We calculated the defect formation energy and gap between filled and empty levels of 9 point defects in crystals that contain titanium with PBE in VASP 6.6.1 and list the results below.

| crystal | crystal structure | defect | defect formation energy (eV) | gap between filled and empty levels (eV) |
|---|---|---|---|---|
| ZrTiPb2O6 | P4mm | Li interstitial, cell of 31 atoms | 0.0 | 0.00 |
| HfTiSi2O8 | Cmmm | F interstitial, cell of 25 atoms | 1.3 | 0.19 |
| Sr2TiSnO6 | I4/m | Ti-on-Sr antisite, cell of 30 atoms | 2.0 | 1.23 |
| La4Ti5Te3O24 | P1 | O vacancy (site 22 of 24), cell of 35 atoms | 2.1 | 2.19 |
| TiPtSi | Pnma | Ti vacancy, cell of 23 atoms | 3.0 | 0.00 |
| Li2TiF6 | P4_2/mnm | F vacancy (site 2 of 2), cell of 35 atoms | 4.9 | 0.00 |
| ZrTi2Pb3O9 | Pmm2 | O vacancy (site 4 of 6), cell of 29 atoms | 4.9 | 0.59 |
| TiSi3O8 | C2/m | O vacancy (site 3 of 3), cell of 35 atoms | 5.9 | 0.73 |
| BaTiO3 | P6_3/mmc | Ti vacancy (site 2 of 2), cell of 29 atoms | 14.4 | 0.00 |

Ranked by gap between filled and empty levels, the crystals show no orderly sequence in defect formation energy. Energies are for neutral defects, with the pure elements as the source and sink of exchanged atoms.